### Computed minimum optical phonon frequency, Poisson's ratio and longitudinal speed of sound for crystals of three elements

For 18 crystals of three elements, the table gives the minimum optical phonon frequency, Poisson's ratio and longitudinal speed of sound as calculated with MACE-MPA-0 in MACE.

\begin{tabular}{lrrr}
\hline
crystal & min. optical phonon at Γ (cm⁻¹) & Poisson's ratio & longitudinal speed of sound (km/s) \\
\hline
ZnGaAu (half-Heusler) & 129.77 & 0.45 & 2.9 \\
AlAgTe2 (R3m) & 29.05 & 0.39 & 3.0 \\
CdHg2S3 (Imm2) & 27.21 & 0.36 & 3.3 \\
Ba3Zr2Te7 (I4/mmm) & -38.87 & 0.33 & 3.4 \\
Na3LiCl4 (P-43m) & 68.79 & 0.40 & 3.9 \\
In4As3P (R3m) & 35.99 & 0.33 & 4.1 \\
Fe2CoPt (P-6m2) & 61.83 & 0.37 & 4.4 \\
Nb2Cd3P4 (P-43m) & 22.91 & 0.37 & 4.7 \\
Ta5W5N12 (P321) & 48.07 & 0.33 & 5.3 \\
Hf5CrN6 (P4/mmm) & 55.76 & 0.32 & 5.8 \\
GaCo4Ru3 (P4/mmm) & 97.81 & 0.29 & 5.9 \\
TaW2N3 (P-62m) & 115.50 & 0.33 & 6.6 \\
ScInO3 (R3c) & 135.21 & 0.31 & 6.9 \\
CoMoSi (half-Heusler) & 223.24 & 0.33 & 7.1 \\
ZrNbN2 (P4/mmm) & -27.17 & 0.35 & 7.4 \\
Sc2AlSi2 (Immm) & 143.80 & 0.22 & 7.6 \\
LaB5P (P4mm) & 154.33 & 0.33 & 7.7 \\
Ti3VO8 (C2/m) & -75.59 & 0.29 & 8.8 \\
\hline
\end{tabular}

Where the Poisson's ratio is higher, the longitudinal speed of sound is mostly lower. A counterexample is LaB5P, whose Poisson's ratio of 0.33 is higher than the 0.29 of GaCo4Ru3, while its longitudinal speed of sound, 7.7 km/s, is higher than the 5.9 km/s found for GaCo4Ru3. In the table below, negative frequencies denote imaginary modes, which show that the structure is not stable in this form.